**A table of gap between filled and empty levels, defect formation energy, outward shift of the neighbours and maximum shift of a host atom for selenium vacancies**

Below are the gap between filled and empty levels, defect formation energy, outward shift of the neighbours and maximum shift of a host atom of 9 selenium vacancies. All values were calculated with PBE+D3(BJ) in GPAW.

```
crystal    crystal structure                                                defect  gap between filled and empty levels (eV)  defect formation energy (eV)  mean outward shift of neighbours (Å)  max. shift of a host atom (Å)
Ga4SeS3                 Imm2                          Se vacancy, cell of 31 atoms                                      0.57                           2.7                                  -0.1                           0.41
GaSe                  P6_3mc            Se vacancy (site 3 of 4), cell of 47 atoms                                      0.39                           1.7                                  -0.4                           0.38
HfSeS                 P2_1/m                          Se vacancy, cell of 23 atoms                                      0.00                           3.4                                   0.3                           0.35
Hf2Se3S                 P3m1            Se vacancy (site 6 of 6), cell of 35 atoms                                      0.00                           3.7                                   0.3                           0.32
ZrSnSe2S2                 Pm  Se vacancy (next to 2 Sn and 1 Zr), cell of 23 atoms                                      0.03                           1.0                                   0.2                           0.30
SnSe2              CdI2 type                          Se vacancy, cell of 26 atoms                                      0.00                           0.7                                   0.2                           0.24
Ga3InSe4                P3m1            Se vacancy (site 2 of 4), cell of 31 atoms                                      0.30                           3.1                                  -0.2                           0.17
WSeS                   P-3m1                          Se vacancy, cell of 23 atoms                                      0.25                           3.0                                  -0.1                           0.08
Mo4TeSe7                  Pm            Se vacancy (site 5 of 7), cell of 23 atoms                                      0.19                           3.3                                   0.0                           0.05
```

The maximum shift of a host atom of the Se vacancy in Ga4SeS3, 0.41 Å, is the largest value in the table, and that of the Se vacancy in Mo4TeSe7, 0.05 Å, is the smallest. For these crystals, knowing the gap between filled and empty levels says little about the maximum shift of a host atom. The defect energies are for neutral defects, with atoms exchanged with the pure elements.